Computed mean nearest-neighbour distance and surface energy for a set of films with (001) faces

This entry collects the mean nearest-neighbour distance and surface energy of 17 films with (001) faces. The values are results of PBEsol calculations performed with VASP.

```
crystal       crystal structure    film  mean nearest-neighbour distance (Å)  surface energy (J/m²)
Ta2WSi6(001)               C222  19.6 Å                                 2.55                   2.47
In(001)                   I-43d   9.0 Å                                 3.04                   0.54
FeCo3(001)                 C2/c   6.1 Å                                 2.42                   2.51
TiO2(001)                P2_1/c   4.9 Å                                 1.82                   0.82
Ni3Pt2(001)                C2/m   4.1 Å                                 2.47                   2.51
CdS(001)              rock salt   8.1 Å                                 2.66                   0.40
Co(001)                   Fd-3m   4.3 Å                                 2.25                   2.82
PbS(001)              rock salt   5.9 Å                                 2.66                   0.18
Hf3S4(001)                 C2/m  16.9 Å                                 2.51                   0.55
TiC(001)              rock salt  10.7 Å                                 2.11                   1.89
IrO2(001)                rutile   6.3 Å                                 1.91                   2.59
SiN2(001)                  Pa-3  11.1 Å                                 1.59                   2.53
InN(001)              rock salt  16.3 Å                                 2.31                   0.93
KSbS2(001)                 C2/c   8.8 Å                                 2.60                   0.19
VC(001)               rock salt   4.1 Å                                 1.99                   1.69
CoRh(001)                  P2/m   6.3 Å                                 2.50                   2.29
ScP(001)              rock salt   5.3 Å                                 2.60                   0.89
```

The values of surface energy lie between 0.18 J/m², found for PbS(001), and 2.82 J/m², found for Co(001). As a rule, the surface energy and the mean nearest-neighbour distance move in opposite directions in this table, although individual crystals may depart from this. Compare Ni3Pt2(001) and TiO2(001): the surface energy is higher for Ni3Pt2(001) (2.51 J/m² against 0.82 J/m²), whereas the mean nearest-neighbour distance of Ni3Pt2(001) is larger (2.47 Å against 1.82 Å). This does not follow the tendency. Ta2WSi6(001) and InN(001) also run counter to the general trend: with 2.47 J/m² against 0.93 J/m², Ta2WSi6(001) has the higher surface energy, while its mean nearest-neighbour distance (2.55 Å) is larger than that of InN(001) (2.31 Å). The 4 crystals that contain sulfur have a mean surface energy of 0.33 J/m², while the remaining crystals have a mean of 1.88 J/m². A similar surface energy, 2.51 J/m² for FeCo3(001) and 2.53 J/m² for SiN2(001), is accompanied here by a distinct difference in mean nearest-neighbour distance, 2.42 Å as compared with 1.59 Å.